Calculated product of resistivity and mean free path and elastic constant C44 of crystals that contain silicon

The table below lists the product of resistivity and mean free path and elastic constant C44 of 10 crystals that contain silicon, calculated at the PBEsol level with GPAW.

| crystal | resistivity × mean free path (×10⁻¹⁶ Ω m²) | C44 (GPa) |
|---|---|---|
| VRuSi (half-Heusler) | 7.404 | 46 |
| ZrHfSiB (P4/mmm) | 11.641 | 40 |
| NbSiC2 (P3m1) | 10.269 | 58 |
| TiTaSi2 (R-3m) | 11.881 | 107 |
| Ru2SiGe (P4/mmm) | 15.424 | 72 |
| TaSiC2 (P3m1) | 13.432 | 68 |
| Ni3Si (Cu3Au type) | 24.197 | 147 |
| VNiSi (half-Heusler) | 9.984 | 93 |
| WSi2 (I4/mmm) | 47.059 | 211 |
| NbWSi3Ge (P4mm) | 22.747 | 196 |

- Across the table, the elastic constant C44 generally follows the product of resistivity and mean free path: where the product of resistivity and mean free path is larger, the elastic constant C44 is usually higher too.
- This trend does not hold for every pair, however. Of ZrHfSiB and VNiSi, ZrHfSiB has the larger product of resistivity and mean free path (11.641 ×10⁻¹⁶ Ω m² against 9.984 ×10⁻¹⁶ Ω m²), yet its elastic constant C44 (40 GPa) is lower than that of VNiSi (93 GPa).
- The product of resistivity and mean free path ranges from 7.404 ×10⁻¹⁶ Ω m² for VRuSi to 47.059 ×10⁻¹⁶ Ω m² for WSi2.